Calculations with PET-OMAD-S in UPET gave the mean nearest-neighbour distance and density shown here. The set covers 7 crystals of space group P6_3/mmc. The mean atomic mass was not computed in these runs. It is set by the composition.

| crystal | mean nearest-neighbour distance (Å) | density (g/cm³) | mean atomic mass (u) |
|---|---|---|---|
| Ir3W | 2.7029 | 22.09 | 190.1 |
| Rh3W | 2.6723 | 14.76 | 123.1 |
| Hf2SnC | 2.4587 | 11.93 | 121.9 |
| Ti3Pb | 2.8760 | 8.12 | 87.7 |
| SrCuSb | 2.8461 | 6.01 | 91.0 |
| MnBe2 | 2.1450 | 4.94 | 24.3 |
| CaCuP | 2.5369 | 4.18 | 44.9 |

- Top of the range in density: Ir3W, 22.09 g/cm³. Bottom: CaCuP, 4.18 g/cm³.
- In most cases, where the mean atomic mass is higher, the density is higher.
- SrCuSb goes against this. Its mean atomic mass is higher than that of Ti3Pb (91.0 u against 87.7 u). Yet its density is lower (6.01 g/cm³ against 8.12 g/cm³).
- The volume per atom is 25.15 Å³ for SrCuSb and 17.93 Å³ for Ti3Pb. The extra room outweighs the heavier atoms. That is why SrCuSb is the less dense crystal.